The electron affinity and minimum direct gap of 11 films that contain sulfur were computed at the SCAN level with VASP 6.6.1. The table below collects the results. The crystal structures had been relaxed with r2SCAN before these calculations.

```
crystal,crystal structure,film,electron affinity (eV),minimum direct gap (eV)
CuInS2(110),I-42d,7.8 Å,4.3,0.941
InAgS2(010),Pna2_1,12.3 Å,4.7,1.398
CdHgS2(11-20),R3m,8.3 Å,4.6,1.402
Cd2HgTeS2(11-20),P3m1,6.4 Å,4.3,1.477
ZrHfS4(100),I-4m2,7.6 Å,4.9,1.552
TlS(101),I4/mcm,5.1 Å,3.6,1.676
CdS(10-10),wurtzite,14.3 Å,4.5,1.724
RbKS3(100),Cmc2_1,7.4 Å,2.7,2.015
YbS(001),rock salt,11.3 Å,2.9,2.373
SrS(110),rock salt,12.7 Å,1.7,2.662
ZnS(10-10),wurtzite,13.1 Å,3.5,2.747
```

- Of all entries, the minimum direct gap of ZnS(10-10) was largest (2.747 eV), and that of CuInS2(110) was smallest (0.941 eV).
- A larger electron affinity generally went together with a smaller minimum direct gap.
- ZrHfS4(100) was an exception when compared with CuInS2(110). Its electron affinity was larger, 4.9 eV against 4.3 eV, and yet its minimum direct gap was larger, 1.552 eV against 0.941 eV.
- ZnS(10-10) also departed from the tendency when compared with RbKS3(100). Its electron affinity was larger (3.5 eV against 2.7 eV), but its minimum direct gap was larger (2.747 eV against 2.015 eV).